Listed here are 13 crystals of space group Amm2 together with their Young's modulus, Debye temperature and maximum zone-centre phonon frequency without LO shift. The values come from PET-OMAD-S calculations run in UPET 0.3.1.

| crystal | Young's modulus (GPa) | elastic Debye temperature (K) | max. phonon at Γ, no LO shift (cm⁻¹) |
|---|---|---|---|
| K5PS4Cl2 | 20.65 | 217.46 | 533.85 |
| Ag7Au2Sn3 | 25.69 | 113.95 | 162.41 |
| Ca2InSb | 49.08 | 222.05 | 174.00 |
| Li2Nb3TeS6 | 59.48 | 279.70 | 423.18 |
| Ti2Pd3MoGe3 | 167.29 | 358.27 | 269.61 |
| MoPN3 | 169.82 | 544.05 | 1034.99 |
| BaBC7 | 203.73 | 701.78 | 1417.49 |
| HfTi3Si8 | 231.98 | 578.24 | 458.18 |
| V2Ru3MoSi3 | 268.71 | 500.62 | 476.59 |
| ZrHf3CN3 | 391.19 | 526.69 | 640.11 |
| Ta2WCN2 | 458.62 | 525.34 | 747.95 |
| TiW2CN2 | 461.56 | 585.71 | 666.41 |
| TiTaNbN3 | 465.59 | 666.94 | 571.29 |

The Debye temperature is highest for BaBC7 and lowest for Ag7Au2Sn3, with values of 701.78 K and 113.95 K. In most cases, a crystal whose Young's modulus is higher also has a higher Debye temperature. One exception is Ta2WCN2. Its Young's modulus of 458.62 GPa is higher than the 203.73 GPa of BaBC7, but its Debye temperature, 525.34 K, is lower than that of BaBC7, 701.78 K. The 5 crystals that contain nitrogen have a mean Debye temperature of 569.75 K, while the others have a mean of 371.51 K.